# Results for point defects in crystals that contain gallium, outward shift of the neighbours and maximum shift of a host atom

For 6 point defects in crystals that contain gallium, I calculated outward shift of the neighbours and maximum shift of a host atom with MACE-MPA-0 in MACE, and the table collects them.

\begin{tabular}{lrrrr}
\hline
crystal & crystal structure & defect & mean outward shift of neighbours (Å) & max. shift of a host atom (Å) \\
\hline
Ga3In3As5P & Pmm2 & As vacancy (site 2 of 3), cell of 23 atoms & -0.38 & 0.646 \\
AlGa2As2P & I-4m2 & Ga vacancy, cell of 29 atoms & -0.21 & 0.330 \\
AlGaIn2O6 & R3 & Al-on-In antisite (site 2 of 2), cell of 40 atoms & -0.17 & 0.233 \\
GaIn3N4 & P3m1 & N vacancy (site 2 of 4), cell of 31 atoms & -0.12 & 0.133 \\
AlGa5As6 & P3m1 & As-on-Ga antisite (site 4 of 5), cell of 36 atoms & 0.06 & 0.066 \\
Mg2Al3GaO8 & R-3m & Al vacancy, cell of 27 atoms & 0.19 & 0.253 \\
\hline
\end{tabular}

By and large, the maximum shift of a host atom is smaller for crystals whose outward shift of the neighbours is larger. Not every crystal follows the trend. For the Al vacancy in Mg2Al3GaO8 the outward shift of the neighbours is 0.19 Å, larger than the −0.12 Å of the N vacancy in GaIn3N4, and still its maximum shift of a host atom (0.253 Å) is larger than that of the N vacancy in GaIn3N4 (0.133 Å).